Point defects in crystals that contain tellurium, calculated gap between filled and empty levels and outward shift of the neighbours

This memo covers 6 point defects in crystals that contain tellurium. Their gap between filled and empty levels and outward shift of the neighbours were calculated with the unnamed plane-wave code using PBEsol, and the results are tabulated below.

| crystal | crystal structure | defect | gap between filled and empty levels (eV) | mean outward shift of neighbours (Å) |
|---|---|---|---|---|
| Mg2TeS | P3m1 | Te vacancy (site 1 of 2), cell of 31 atoms | 1.41 | 0.036 |
| TlAgTe | Pnma | Tl vacancy, cell of 23 atoms | 0.00 | −0.031 |
| Te11Se | C2 | Se-on-Te antisite (site 1 of 6), cell of 36 atoms | 0.46 | −0.091 |
| ScSbTe2Se | – | Te-on-Se antisite, sheet, cell of 35 atoms | 1.01 | 0.029 |
| GeSn4Te5 | R-3m | Sn vacancy (site 2 of 2), cell of 29 atoms | 0.00 | −0.017 |
| MgZn3TeS3 | P3m1 | Mg vacancy, cell of 31 atoms | 0.00 | −0.125 |

On the whole, crystals with a larger outward shift of the neighbours also have a larger gap between filled and empty levels. Compare the Sn vacancy in GeSn4Te5 with the Se-on-Te antisite in Te11Se: outward shift of the neighbours −0.017 Å against −0.091 Å, gap between filled and empty levels 0.00 eV against 0.46 eV. Here the larger outward shift of the neighbours comes with a smaller gap between filled and empty levels, contrary to the tendency.